Computed values of density and lattice parameter a in crystals of space group P3m1 that contain germanium

VASP was used with PW91 to calculate density and lattice parameter a. The calculations cover 9 crystals of space group P3m1 that contain germanium. The table below gives the results. The mean atomic mass is fixed by the composition. The calculations play no part in it.

| crystal | density (g/cm³) | mean atomic mass (u) | a (Å) |
|---|---|---|---|
| BaGeCO | 5.47 | 59.5 | 3.56 |
| Si3Ge2C | 3.70 | 40.3 | 3.69 |
| GeSn4C3 | 6.23 | 72.9 | 3.75 |
| Si3Ge | 3.07 | 39.2 | 3.90 |
| SiGe | 3.82 | 50.4 | 3.95 |
| Si3Ge5 | 4.12 | 55.9 | 3.99 |
| Si2GeSn | 4.09 | 61.9 | 4.12 |
| Ge2Sn3C | 5.59 | 85.6 | 4.13 |
| Si3Ge9Sn4 | 4.78 | 75.8 | 4.20 |

The density ranges from 3.07 g/cm³ for Si3Ge to 6.23 g/cm³ for GeSn4C3. The mean atomic mass and the density mostly rise together. Where the mean atomic mass is higher, the density is usually higher too. The tendency does not hold for every pair. For Si2GeSn, the mean atomic mass is higher than for BaGeCO (61.9 u and 59.5 u), but the density is lower (4.09 g/cm³ and 5.47 g/cm³). Density is mean atomic mass over volume per atom. Si2GeSn has the heavier atoms, so its lower density comes from its volume. Each atom of Si2GeSn occupies 25.1 Å³ on average, and each atom of BaGeCO occupies 18.1 Å³. The 6 crystals that contain silicon have a mean density of 3.93 g/cm³. The other crystals have a mean density of 5.76 g/cm³.